Calculated minimum direct gaps for 15 crystals of space group Fm-3m that contain oxygen are tabulated here. Method: PBE, program: FLEUR. Relaxation was done separately, with PBEsol, ahead of these calculations. The mean atomic mass is not a calculated result. It follows from the formula.

| crystal | minimum direct gap (eV) | mean atomic mass (u) |
|---|---|---|
| CaTi2SnO6 | 1.536 | 35 |
| BaTi2SnO6 | 1.599 | 45 |
| BaCaTi2O6 | 1.889 | 37 |
| Ba2ZrTiO6 | 2.412 | 51 |
| Sr2ZrTiO6 | 2.494 | 41 |
| La2TiZnO6 | 2.656 | 49 |
| Sr2TiGeO6 | 2.835 | 39 |
| Ba2YNbO6 | 3.102 | 55 |
| Ba2ZnWO6 | 3.176 | 62 |
| Ba2TaAlO6 | 3.734 | 58 |
| SrCaHf2O6 | 3.792 | 58 |
| Ca2ZrSnO6 | 3.885 | 39 |
| Ca6ZrO8 | 4.082 | 31 |
| Sr2ZrGeO6 | 4.358 | 44 |
| Sr2HfGeO6 | 4.684 | 52 |

The minimum direct gap is largest for Sr2HfGeO6 and smallest for CaTi2SnO6, at 4.684 eV and 1.536 eV. The minimum direct gap and the mean atomic mass show no clear relation in this table.